### Calculated longitudinal speed of sound, Debye temperature and band gap of crystals that contain oxygen

For 6 crystals that contain oxygen, the longitudinal speed of sound, Debye temperature and band gap were determined by calculation. The method was optB88-vdW and the code was SIESTA.

<table>
<tr><th>crystal</th><th>longitudinal speed of sound (km/s)</th><th>elastic Debye temperature (K)</th><th>band gap (eV)</th></tr>
<tr><td>Mg3ZnO4 (R-3m)</td><td>8.2</td><td>754.44</td><td>3.309</td></tr>
<tr><td>Mg4SiSnO8 (F-43m)</td><td>7.9</td><td>663.52</td><td>2.867</td></tr>
<tr><td>IrO2 (Pa-3)</td><td>6.3</td><td>521.38</td><td>0.000</td></tr>
<tr><td>SnO2 (Pbcn)</td><td>6.1</td><td>455.71</td><td>0.519</td></tr>
<tr><td>ZnCdO2 (P4/mmm)</td><td>5.7</td><td>418.58</td><td>0.000</td></tr>
<tr><td>Sr3SnO (Pm-3m)</td><td>4.6</td><td>311.05</td><td>0.000</td></tr>
</table>

A larger band gap is, for the most part, accompanied by a higher Debye temperature. SnO2 and IrO2 run counter to this tendency. The band gap of SnO2 (0.519 eV) exceeds that of IrO2 (0.000 eV), whereas the Debye temperature of SnO2 (455.71 K) is lower than that of IrO2 (521.38 K).